Here we give the densities of states near the Fermi level for 9 crystals of four elements. These are calculated values, obtained with PBE in GPAW. All calculations start from structures previously relaxed with PBE+D3(BJ). The mean atomic mass is not a calculated result. It follows directly from the chemical formula.

```
crystal     structure  DOS within 0.2 eV of the Fermi level (states/eV per atom)  mean atomic mass (u)
WMoP2Br2        P-6m2                                                       0.92                  83.6
ReSnTe2S2       P-6m2                                                       0.70                 104.0
NbInP2I2         P2/m                                                       0.53                  87.2
NbBiP2I2         P2/m                                                       0.46                 102.9
TaMoSe2S2       P-6m2                                                       0.45                  83.2
ReMoSeS3         P3m1                                                       0.41                  76.2
ZrHfTiTe6          R3                                                       0.39                 120.4
TaPtAs2Br2         Pm                                                       0.37                 114.3
HfSnP2Br2          Pm                                                       0.31                  86.5
```

Knowing the density of states near the Fermi level of a crystal in this set tells us little about its mean atomic mass. The density of states near the Fermi level ranges from 0.31 states/eV per atom for HfSnP2Br2 to 0.92 states/eV per atom for WMoP2Br2.